Values of substitution energy and maximum gap near the Fermi level are given for 12 iodine-doped crystals. They were obtained from PBE+D3(BJ) calculations run in GPAW.

| crystal | crystal structure | defect | substitution energy (eV) | max. gap near the Fermi level (eV) |
|---|---|---|---|---|
| WSeS | P-3m1 | I-doped, cell of 24 atoms | 1.89 | 0.32 |
| MoS2 | P6_3/mmc | I-doped, +1% biaxial strain in the (0001) plane, cell of 24 atoms | 1.89 | 0.39 |
| MoSeS | Cm | I-doped, cell of 24 atoms | 1.85 | 0.42 |
| W4TeSe7 | P3m1 | I-doped, cell of 48 atoms | 1.80 | 0.29 |
| WSe2 | P6_3/mmc | I-doped, cell of 24 atoms | 1.75 | 0.59 |
| Mo2Se3S | P3m1 | I-doped, cell of 36 atoms | 1.68 | 0.45 |
| WMoSeS3 | P3m1 | I-doped, cell of 24 atoms | 1.56 | 0.35 |
| WMoSe4 | Pmma | I-doped, cell of 24 atoms | 1.49 | 0.50 |
| MoSe2 | P6_3/mmc | I-doped, cell of 24 atoms | 1.37 | 0.46 |
| WTeSe | P6_3mc | I-doped, cell of 24 atoms | 0.99 | 0.53 |
| WMoTeS3 | P3m1 | I-doped, cell of 24 atoms | 0.83 | 0.26 |
| Sb2As2Te3Se3 | R3m | I-doped, cell of 30 atoms | 0.33 | 0.28 |

I-doped WSe2 has the largest maximum gap near the Fermi level in the table, 0.59 eV. The smallest is that of I-doped WMoTeS3, 0.26 eV. The data show no systematic dependence of substitution energy on maximum gap near the Fermi level. For the 4 members that contain tellurium, the mean maximum gap near the Fermi level is 0.34 eV. For all other members it is 0.43 eV.

All defects are taken as neutral, and their energies are for atoms exchanged with the pure elements.